Listed below are 8 sheets that contain selenium with their effective hole mass and minimum direct gap, each worked out in VASP with r2SCAN.

```
crystal	hole mass (mₑ)	minimum direct gap (eV)
Sb2AsPSe8	0.158	0.76
Al2TeSe	0.253	2.50
Ga3In3Te2Se4	0.317	1.66
ZrPtSe3S	0.352	1.03
Sn3TeSe5	0.400	0.41
WMoTeSe3	0.530	1.39
Ge2Bi2Se5	1.034	0.96
PdSe2	1.054	1.68
```

For these crystals, the minimum direct gap and the effective hole mass appear to vary independently of each other. The minimum direct gap of Ga3In3Te2Se4, 1.66 eV, is very close to that of PdSe2, 1.68 eV. Their effective hole mass is not: 0.317 mₑ for Ga3In3Te2Se4 and 1.054 mₑ for PdSe2.